## Computed mean nearest-neighbour distance, density and band gap for crystals that contain calcium

Calculations with r2SCAN+rVV10+SOC, run in the unnamed code, provide the mean nearest-neighbour distance, density and band gap of the 8 crystals that contain calcium below. The formula of each crystal fixes its mean atomic mass, so this column is not a calculated result.

```
crystal  structure  mean atomic mass (u)  mean nearest-neighbour distance (Å)  density (g/cm³)  band gap (eV)
CaCdPF      P4/nmm                    51                                 2.52             4.63          1.650
CaTiO3        P4mm                    27                                 1.98             3.90          2.575
CaSnO3         R-3                    41                                 2.10             5.18          3.793
CaTiF6       Fm-3m                    25                                 1.91             2.42          5.385
CaSnF6       Fm-3m                    34                                 2.00             3.06          6.644
CaZrF6       Fm-3m                    31                                 2.04             2.64          7.676
CaHfF6       Fm-3m                    42                                 2.03             3.62          8.102
CaSiF6       Fm-3m                    23                                 1.76             2.51          8.202
```

- At 2.52 Å, the mean nearest-neighbour distance of CaCdPF is the largest in the table. The smallest mean nearest-neighbour distance belongs to CaSiF6, with 1.76 Å.
- A higher mean atomic mass generally goes along with a larger mean nearest-neighbour distance in this table, although the trend is not strict.
- One exception involves CaSnF6 and CaZrF6. The mean atomic mass of CaSnF6 (34 u) exceeds that of CaZrF6 (31 u), while its mean nearest-neighbour distance (2.00 Å) is smaller than that of CaZrF6 (2.04 Å).
- The mean nearest-neighbour distance neither rises nor falls all the way along CaTiF6 1.91 Å, CaZrF6 2.04 Å, CaHfF6 2.03 Å, where a single element descends its group.